Listed below are 11 films that contain carbon with their density of states near the Fermi level and work function, as computed with PBEsol in GPAW with local orbitals.

```
crystal            crystal structure                     film  DOS within 0.2 eV of the Fermi level (states/eV per atom)  work function (eV)
Ti2C(11-20)                     R-3m                    6.1 Å                                                       1.21                3.20
Co2W2SeC(100)                 Pmn2_1                    5.7 Å                                                       0.94                4.66
MoC(11-20)                   WC type                    7.2 Å                                                       0.45                4.33
Ta2GaC(10-10)               P6_3/mmc                   13.4 Å                                                       0.43                4.29
TiNbCN(110)                   P4/mmm                    4.3 Å                                                       0.39                3.21
ScNbC2(11-20)                   R-3m                    9.5 Å                                                       0.29                3.54
Si2Ge3C(11-20)                  P3m1                    5.6 Å                                                       0.23                4.67
Ga2InTl3C3(10-10)              P-62m                   21.4 Å                                                       0.21                3.77
Hf3Nb2C5(001)                      –  12 Å, Nb at the surface                                                       0.17                3.85
HfC(001)                           –  12 Å, Hf at the surface                                                       0.15                4.32
Si3GeC2(11-20)                  P3m1                    9.8 Å                                                       0.07                4.46
```

The density of states near the Fermi level ranges from 0.07 states/eV per atom for Si3GeC2(11-20) to 1.21 states/eV per atom for Ti2C(11-20). Among the crystals listed, the density of states near the Fermi level gives no clear indication of the work function.